On the maximum zone-centre phonon frequency without LO shift, volume per atom and minimum optical phonon frequency of crystals that contain palladium

For 13 crystals that contain palladium I calculated the maximum zone-centre phonon frequency without LO shift, volume per atom and minimum optical phonon frequency with PET-OMat-S, using UPET, and the following table sets out the results. The mean atomic mass in the table is not a result of the calculations. It follows directly from the formula.

| crystal | structure | mean atomic mass (u) | max. phonon at Γ, no LO shift (cm⁻¹) | volume per atom (Å³) | min. optical phonon at Γ (cm⁻¹) |
|---|---|---|---|---|---|
| HfPdSn | half-Heusler | 134.5 | 181 | 21.44 | 142.86 |
| Cu7Ag2Pd3 | P-4m2 | 81.7 | 223 | 13.73 | 67.79 |
| Cu3Pd7 | C2 | 93.6 | 225 | 14.42 | 76.57 |
| Pd3Ir | C2/c | 127.9 | 231 | 15.00 | 99.28 |
| CoPdGe2 | P2_1 | 77.7 | 241 | 14.33 | 75.24 |
| Ni2Pd | I4/mmm | 74.6 | 255 | 12.39 | 144.36 |
| Mg2AgPd | P4/mmm | 65.7 | 268 | 17.40 | 93.03 |
| Mn2Ni5Pd | Pmmm | 63.7 | 274 | 11.91 | 130.48 |
| TiPdSi2 | Pmn2_1 | 52.6 | 373 | 14.54 | 100.25 |
| ZrTi2PdSi4 | Pmmm | 50.7 | 375 | 15.49 | −117.13 |
| NbPd2MoSi2 | Pmn2_1 | 76.3 | 388 | 14.88 | 104.88 |
| LiFePd2O4 | C2/m | 42.5 | 605 | 11.28 | 103.22 |
| Co2PdPtO4 | C2/m | 60.4 | 695 | 10.49 | 116.43 |

If we sort the table by maximum zone-centre phonon frequency without LO shift, HfPdSn comes at one end with 181 cm⁻¹ and Co2PdPtO4 at the other with 695 cm⁻¹. Where the maximum zone-centre phonon frequency without LO shift is higher, the mean atomic mass is mostly lower. I would point to NbPd2MoSi2 and Mn2Ni5Pd as a case that goes against this. Although NbPd2MoSi2 has the higher maximum zone-centre phonon frequency without LO shift (388 cm⁻¹, compared with 274 cm⁻¹), its mean atomic mass (76.3 u) is higher than that of Mn2Ni5Pd (63.7 u). Negative numbers in the frequency column are not physical frequencies below zero. They stand for imaginary frequencies, and these indicate that the structure is unstable in this form.